A look at minimum direct gap, ionisation energy, electron affinity and surface energy in films that contain lanthanum

The following table brings together 13 films that contain lanthanum, with minimum direct gap, ionisation energy, electron affinity and surface energy for each, as calculated with PBE in the program CP2K.

```
crystal          crystal structure    film  minimum direct gap (eV)  ionisation energy (eV)  electron affinity (eV)  surface energy (J/m²)
LaH3(110)                    Fm-3m   9.8 Å                    0.495                   2.485                    2.12                  0.727
LaAlO3(100)                 I4/mcm   5.4 Å                    3.759                   5.646                    1.99                  1.093
La2LuYO6(010)                   Cm   5.7 Å                    2.648                   3.897                    1.31                  1.115
LaYO3(11-20)                  P3m1   3.8 Å                    3.151                   4.394                    1.48                  0.925
LaLuO3(010)                 P2_1/m   7.5 Å                    3.071                   4.107                    1.31                  0.966
La3LuO6(11-20)                P3m1   7.7 Å                    2.741                   3.943                    1.20                  0.924
La2O3(0001)                  P-3m1  12.1 Å                    4.141                   5.562                    1.52                  0.670
LaTi2TaO8(100)               I-4m2   3.5 Å                    2.893                   6.860                    3.98                  0.563
NaCaLaI6(11-20)               P312   7.9 Å                    2.893                   6.356                    3.46                  0.144
LaTiTaO6(11-20)               P312  10.5 Å                    2.938                   6.745                    3.89                  0.888
LaBO3(010)                  P2_1/m  10.3 Å                    4.002                   6.335                    2.33                  1.020
LaCuO2(11-20)                 R-3m   3.9 Å                    2.578                   4.398                    1.89                  0.606
LaTaO4(010)                 Cmc2_1  22.5 Å                    3.543                   6.080                    2.76                  0.694
```

Broadly speaking, a higher ionisation energy goes hand in hand with a larger electron affinity in this table. LaYO3(11-20) and LaH3(110) go against the tendency: LaYO3(11-20) has the higher ionisation energy of the two (4.394 eV against 2.485 eV), while its electron affinity is smaller (1.48 eV against 2.12 eV).

At one end of the range stands LaTi2TaO8(100), whose ionisation energy of 6.860 eV is the highest here. At the other end is LaH3(110), with 2.485 eV. Close as NaCaLaI6(11-20) and LaBO3(010) are in ionisation energy (6.356 eV and 6.335 eV), they stand well apart in electron affinity: 3.46 eV for NaCaLaI6(11-20), 2.33 eV for LaBO3(010). Averaged over the 3 crystals that contain tantalum, the ionisation energy comes to 6.562 eV. The remaining crystals average 4.712 eV.